### Computed net spin moment per atom, density of states near the Fermi level and surface energy for films with (010) faces

For 9 films with (010) faces, the table gives the net spin moment per atom, density of states near the Fermi level and surface energy. The calculations used PBE as implemented in VASP.

| crystal | crystal structure | film | net moment per atom (μB) | DOS within 0.2 eV of the Fermi level (states/eV per atom) | surface energy (J/m²) |
|---|---|---|---|---|---|
| VBiN2F2(010) | Cmmm | 11.3 Å | 0.131 | 0.6 | 0.175 |
| Fe5Co(010) | Cmmm | 8.0 Å | 2.457 | 1.0 | 2.360 |
| Ti2CrN3(010) | Immm | 8.4 Å | 0.392 | 0.4 | 1.062 |
| FeNi(010) | P4/mmm | 7.2 Å | 1.730 | 1.3 | 2.240 |
| VWO4(010) | Cmmm | 3.4 Å | 0.422 | 0.7 | 0.792 |
| Co2Rh(010) | Immm | 3.6 Å | 1.620 | 1.3 | 2.202 |
| FeCoB2(010) | Amm2 | 4.3 Å | 0.535 | 0.9 | 3.180 |
| Co5NiRu(010) | Cm | 3.8 Å | 1.544 | 1.6 | 2.420 |
| TiAl2CoPt2(010) | Amm2 | 5.8 Å | 0.077 | 0.7 | 1.764 |

- The largest net spin moment per atom in the table is that of Fe5Co(010), 2.457 μB. The smallest is that of TiAl2CoPt2(010), 0.077 μB.
- Crystals with a higher density of states near the Fermi level mostly have a larger net spin moment per atom as well.
- For Co5NiRu(010) and Fe5Co(010) the order is not as expected. Co5NiRu(010) has a higher density of states near the Fermi level (1.6 states/eV per atom against 1.0 states/eV per atom) and a smaller net spin moment per atom (1.544 μB against 2.457 μB).
- A second deviation occurs for TiAl2CoPt2(010) and Ti2CrN3(010). Although the density of states near the Fermi level of TiAl2CoPt2(010) is higher (0.7 states/eV per atom against 0.4 states/eV per atom), its net spin moment per atom is smaller (0.077 μB against 0.392 μB).
- Averaged over the 3 crystals that contain iron, the net spin moment per atom is 1.574 μB. The other crystals average 0.698 μB.